## Computed work function, density of states near the Fermi level and surface energy of selected films with (10-11) faces

We calculated the work function, density of states near the Fermi level and surface energy of 10 films with (10-11) faces with PBE, using GPAW 26.7.0. The results are summarized in the table.

```
crystal          crystal structure    film  work function (eV)  DOS within 0.2 eV of the Fermi level (states/eV per atom)  surface energy (J/m²)
Bi(10-11)                     R-3m  18.9 Å               4.252                                                      0.279                  0.323
In2Sb3(10-11)                P-3m1  14.3 Å               4.235                                                      0.329                  0.207
Cu(10-11)                      hcp   7.9 Å               4.625                                                      0.341                  1.375
NaIn2(10-11)                P6/mmm  13.8 Å               3.384                                                      0.453                  0.332
In(10-11)                     R-3m   8.6 Å               3.898                                                      0.497                  0.282
PtAs2(10-11)                 P-3m1  13.1 Å               4.820                                                      0.497                  0.474
Ni3S2(10-11)                   R32   8.1 Å               4.630                                                      0.599                  0.664
ZrCo6Ge6(10-11)             P6/mmm   7.6 Å               4.783                                                      0.808                  1.487
NbFe6Ge6(10-11)             P6/mmm   7.7 Å               4.521                                                      0.954                  1.365
Rh(10-11)                      hcp   4.2 Å               4.989                                                      2.196                  2.083
```

- On the whole, the surface energy and the work function rise together: a higher surface energy mostly goes with a larger work function.
- Compare Cu(10-11) with PtAs2(10-11): the surface energy is 1.375 J/m² for Cu(10-11) and 0.474 J/m² for PtAs2(10-11), so Cu(10-11) has the higher surface energy. Its work function, however, is smaller, 4.625 eV against 4.820 eV.
- The work function is largest for Rh(10-11) and smallest for NaIn2(10-11), with values of 4.989 eV and 3.384 eV.
- Of the crystals listed, 3 contain indium. Their mean work function is 3.839 eV, compared with 4.660 eV for the others.